### The density of states near the Fermi level, distance to the site's neighbours and change in volume per atom of point defects in crystals that contain selenium

Here I collect 9 point defects in crystals that contain selenium together with their density of states near the Fermi level, distance to the site's neighbours and change in volume per atom. All values come from my own PBE calculations in GPAW 26.7.0.

| crystal | crystal structure | defect | DOS within 0.4 eV of the Fermi level (states/eV per atom) | mean distance to neighbours (Å) | change in volume (%) |
|---|---|---|---|---|---|
| CuRh2Se4 | spinel | 12.5% As | 0.44 | 2.439 | -0.97 |
| Ti3SeS2 | P-6m2 | 8.33% V | 0.42 | 2.509 | -0.80 |
| Cd3Se2S | P-3m1 | In-doped, cell of 24 atoms | 0.08 | 2.839 | 0.48 |
| Cd2SeS | R-3m | 14.3% Br | 0.08 | 2.991 | 1.04 |
| RhSe2 | Pa-3 | 6.25% Sb | 0.63 | 2.606 | 1.05 |
| PdSe2 | Pa-3 | Bi-doped, cell of 24 atoms | 0.55 | 2.738 | 1.63 |
| LiSnTeSe | R3m | 14.3% Br | 0.36 | 2.989 | 2.18 |
| Cu3AsSe4 | I-42m | 16.7% Zn | 0.43 | 2.497 | 2.28 |
| ZnCuSe2 | R3m | In-doped, cell of 28 atoms | 0.43 | 2.632 | 2.80 |

I can make out no clear relation between distance to the site's neighbours and change in volume per atom in this table. If we sort the table by change in volume per atom, CuRh2Se4 with 12.5% As comes at one end with -0.97 % and In-doped ZnCuSe2 at the other with 2.80 %. If I average the change in volume per atom over the 3 crystals that contain sulfur, I get 0.24 %. For the rest the mean is 1.49 %. I would single out Ti3SeS2 with 8.33% V and Cu3AsSe4 with 16.7% Zn: close in distance to the site's neighbours (2.509 Å, 2.497 Å), clearly apart in change in volume per atom (-0.80 %, 2.28 %).